# Volume per atom and density of crystals of space group P6/mmm that contain rhenium

Calculated volume per atom and density of 13 crystals of space group P6/mmm that contain rhenium. Method PBE, program unnamed.

\begin{tabular}{lrr}
\hline
crystal & volume per atom (Å³) & density (g/cm³) \\
\hline
Os2Re & 14.78 & 21.22 \\
OsRe2 & 14.99 & 20.78 \\
Re & 15.20 & 20.34 \\
RuRe4W & 15.27 & 18.66 \\
CuRe2 & 14.66 & 16.46 \\
NbRe2 & 16.24 & 15.86 \\
Re2Sb & 18.32 & 14.93 \\
SrRe3 & 18.73 & 14.32 \\
Sc2Re & 18.32 & 8.34 \\
RbRe2 & 30.39 & 8.34 \\
Sc3Re & 20.29 & 6.57 \\
Rb2Re & 30.96 & 6.38 \\
ReSbC3 & 18.17 & 6.29 \\
\hline
\end{tabular}

On the whole, the higher the density, the smaller the volume per atom. Against the trend, RbRe2 has a higher density than ReSbC3, 8.34 g/cm³ against 6.29 g/cm³, while its volume per atom of 30.39 Å³ is larger than the 18.17 Å³ of ReSbC3. RbRe2 is denser than ReSbC3 despite its larger volume per atom, because its atoms are heavier on average: 153 u against 69 u. Rb2Re and ReSbC3 have nearly the same density (6.38 g/cm³, 6.29 g/cm³) but clearly different volume per atom (30.96 Å³, 18.17 Å³).